**Calculated Poisson's ratio and Young's modulus of crystals that contain silver**

We calculated the Poisson's ratio and Young's modulus of 19 crystals that contain silver with PET-OMAD-S in UPET 0.3.1 and give the results in the table.

```
crystal,structure,Poisson's ratio,Young's modulus (GPa)
LaMg2Ag,Heusler,0.4228,19.9
AgPb3,Cu3Au type,0.4212,22.2
Cu3AgBr4,Pm-3m,0.4323,26.8
Ag6AsPTe8,Pm,0.3848,28.6
K4Ag2AsP,C2/m,0.2562,32.0
In3Ag3SnSb,Pm,0.4057,33.0
LaAg2,cubic Laves,0.4043,40.5
SrZn2Ag2,I4/mmm,0.3809,41.7
CdAg2SnS4,Pmn2_1,0.3779,42.6
Li2AgGe,Heusler,0.3399,49.5
CuAg2PS4,I-4,0.3819,51.7
MgAg,R-3m,0.3353,61.9
AlAg3,Cu3Au type,0.3756,79.3
Mg4AgAu3,Im-3m,0.3286,83.3
Al4Ag3,I4/mmm,0.3426,89.6
AlCuAg2,P4/mmm,0.3638,97.5
AlCuAg,R3m,0.3306,116.3
AgMo,P4/nmm,0.3685,129.1
AgW2O6,Fm-3m,0.3070,272.6
```

Sorting by Young's modulus roughly sorts by Poisson's ratio as well, but in the opposite direction. AlAg3 and K4Ag2AsP go the other way. Although the Young's modulus of AlAg3 is higher (79.3 GPa versus 32.0 GPa), its Poisson's ratio of 0.3756 is higher than the 0.2562 found for K4Ag2AsP.

These calculations say nothing about whether each crystal can be made, and some of them exist only on paper.